# Calculation of Debye temperature, Poisson's ratio, elastic constant C12 and electron mean free path at 300 K for crystals that contain indium

For 7 crystals that contain indium, the Debye temperature, Poisson's ratio, elastic constant C12 and electron mean free path at 300 K were calculated with r2SCAN using the unnamed plane-wave code, and the values are given below.

| crystal | structure | elastic Debye temperature (K) | Poisson's ratio | C12 (GPa) | electron mean free path at 300 K (nm) |
|---|---|---|---|---|---|
| Mg3InC | Pm-3m | 430.12 | 0.235 | 39.50 | 13 |
| LaIn3 | Cu3Au type | 224.48 | 0.264 | 35.83 | 8 |
| YIn3 | Cu3Au type | 226.69 | 0.294 | 41.55 | 9 |
| LuIn3 | Cu3Au type | 202.08 | 0.306 | 44.05 | 10 |
| YInCu2 | Heusler | 296.66 | 0.307 | 70.90 | 9 |
| InCu2Sb | P-6m2 | 267.72 | 0.317 | 84.35 | 16 |
| InCuAg | half-Heusler | 162.11 | 0.421 | 71.83 | 16 |

The elastic constant C12 is nearly the same for YInCu2 (70.90 GPa) and InCuAg (71.83 GPa), but the electron mean free path at 300 K differs clearly: 9 nm against 16 nm. Where the elastic constant C12 is higher, the electron mean free path at 300 K is mostly longer too.

An exception is found in YInCu2 and Mg3InC: the elastic constant C12 of YInCu2 is higher (70.90 GPa against 39.50 GPa), yet its electron mean free path at 300 K is shorter (9 nm against 13 nm). Averaged over the 3 crystals that contain copper, the electron mean free path at 300 K is 14 nm, while the remaining crystals average 10 nm.